# Computed mean nearest-neighbour distance and band gap for crystals that contain tellurium

Below are 20 crystals that contain tellurium with their mean nearest-neighbour distance and band gap. The values come from calculations with SCAN+rVV10, run in VASP 6.6.1. The mean atomic mass is fixed by the formula. It is not an output of the calculations.

| crystal | structure | mean nearest-neighbour distance (Å) | band gap (eV) | mean atomic mass (u) |
|---|---|---|---|---|
| InGeTe3 | P-31m | 2.630 | 0.6 | 114 |
| Cd4TeS3 | P-43m | 2.586 | 1.1 | 84 |
| CrTe2 | CdI2 type | 2.688 | 0.0 | 102 |
| Ga2Te5 | I4/m | 2.700 | 1.1 | 111 |
| MgTe | wurtzite | 2.787 | 3.1 | 76 |
| In2Bi2Te5S | Pm | 2.861 | 0.3 | 132 |
| GeTe2 | CdI2 type | 2.902 | 0.0 | 109 |
| GaBiTeO6 | P312 | 1.986 | 2.7 | 56 |
| BeTe | P-3m1 | 2.448 | 2.2 | 68 |
| Te2C | Pbcn | 1.912 | 0.8 | 89 |
| HgTe | rock salt | 2.991 | 0.0 | 164 |
| Cd2TeS | P-4m2 | 2.626 | 0.8 | 96 |
| GaInGe2Te6 | P312 | 2.615 | 0.4 | 110 |
| GaCuTeS | Cc | 2.354 | 0.8 | 73 |
| SiTe2 | I-42d | 2.522 | 1.2 | 94 |
| Bi2Te2O | C2/m | 2.804 | 0.4 | 138 |
| TeO2 | P4_12_12 | 1.898 | 3.3 | 53 |
| TeO2 | Aea2 | 1.925 | 0.0 | 53 |
| Cd4Te3S | P-43m | 2.666 | 0.9 | 108 |
| ZnAlSbTe | R3m | 2.625 | 1.4 | 85 |

- At 2.991 Å, the mean nearest-neighbour distance of HgTe is the largest here. The mean nearest-neighbour distance of TeO2 (P4_12_12), 1.898 Å, is the smallest.
- Where the mean nearest-neighbour distance is larger, the mean atomic mass is mostly higher as well.
- MgTe and GaInGe2Te6 go against this. The mean nearest-neighbour distance of MgTe is larger, 2.787 Å against 2.615 Å. Yet its mean atomic mass is lower, 76 u against 110 u.

Not all of these crystals may be possible to make. The calculations do not show this. Some are known only on paper.